For 8 crystals of space group P4/mmm that contain oxygen, mean nearest-neighbour distance, minimum direct gap and density were calculated with rSCAN, using VASP 6.6.1. Mean atomic masses come from the formulas, not from the calculations.

| crystal | mean nearest-neighbour distance (Å) | minimum direct gap (eV) | mean atomic mass (u) | density (g/cm³) |
|---|---|---|---|---|
| Ba2GeSnO6 | 2.130 | 1.082 | 56 | 7.15 |
| TaAlSn2O6 | 2.058 | 1.489 | 54 | 7.52 |
| Ba2TaAlO6 | 2.137 | 1.677 | 58 | 7.42 |
| HfTiPb2O6 | 2.137 | 1.963 | 74 | 9.41 |
| SrTi2PbO6 | 2.117 | 2.408 | 49 | 6.73 |
| BaZrGa2O6 | 2.056 | 2.570 | 46 | 6.81 |
| MgCdO2 | 2.262 | 2.748 | 42 | 6.05 |
| TaO2F | 1.955 | 2.967 | 58 | 6.37 |

Crystals with a larger minimum direct gap mostly have a lower density. Compare HfTiPb2O6 and Ba2GeSnO6: the minimum direct gap is larger for HfTiPb2O6 (1.963 eV, against 1.082 eV), but the density is higher (9.41 g/cm³, against 7.15 g/cm³). Of all crystals here, HfTiPb2O6 has the highest density and MgCdO2 the lowest.